### Computed surface energy and ionisation energy across films with (110) faces

The table below lists the surface energy and ionisation energy of 12 films with (110) faces, all calculated with LDA in GPAW.

<table>
<tr><th>crystal</th><th>crystal structure</th><th>film</th><th>surface energy (J/m²)</th><th>ionisation energy (eV)</th></tr>
<tr><td>TiPtGe(110)</td><td>half-Heusler</td><td>4.2 Å</td><td>2.13</td><td>4.509</td></tr>
<tr><td>CuPN2(110)</td><td>I-42d</td><td>7.7 Å</td><td>1.97</td><td>5.974</td></tr>
<tr><td>MgO(110)</td><td>zinc blende</td><td>11.2 Å</td><td>1.57</td><td>5.835</td></tr>
<tr><td>ZrSiO4(110)</td><td>I4_1/amd</td><td>4.6 Å</td><td>1.52</td><td>8.063</td></tr>
<tr><td>Sc2InN3(110)</td><td>I4/mmm</td><td>4.5 Å</td><td>1.25</td><td>4.269</td></tr>
<tr><td>AlP(110)</td><td>zinc blende</td><td>5.8 Å</td><td>1.15</td><td>5.727</td></tr>
<tr><td>CdO(110)</td><td>zinc blende</td><td>3.5 Å</td><td>0.86</td><td>6.051</td></tr>
<tr><td>CaF2(110)</td><td>fluorite</td><td>3.8 Å</td><td>0.71</td><td>7.603</td></tr>
<tr><td>Na2S(110)</td><td>antifluorite</td><td>20.3 Å</td><td>0.48</td><td>4.839</td></tr>
<tr><td>GaCuSe2(110)</td><td>I-42d</td><td>3.9 Å</td><td>0.48</td><td>5.771</td></tr>
<tr><td>CsCl(110)</td><td>CsCl type</td><td>16.8 Å</td><td>0.24</td><td>5.672</td></tr>
<tr><td>RbBr(110)</td><td>CsCl type</td><td>5.6 Å</td><td>0.23</td><td>5.490</td></tr>
</table>

There is no clear pattern linking the surface energy to the ionisation energy in this table. The highest surface energy in the table belongs to TiPtGe(110) (2.13 J/m²), the lowest surface energy to RbBr(110) (0.23 J/m²). MgO(110) and GaCuSe2(110) are a good example that a similar ionisation energy does not mean a similar surface energy: 5.835 eV and 5.771 eV, but 1.57 J/m² and 0.48 J/m².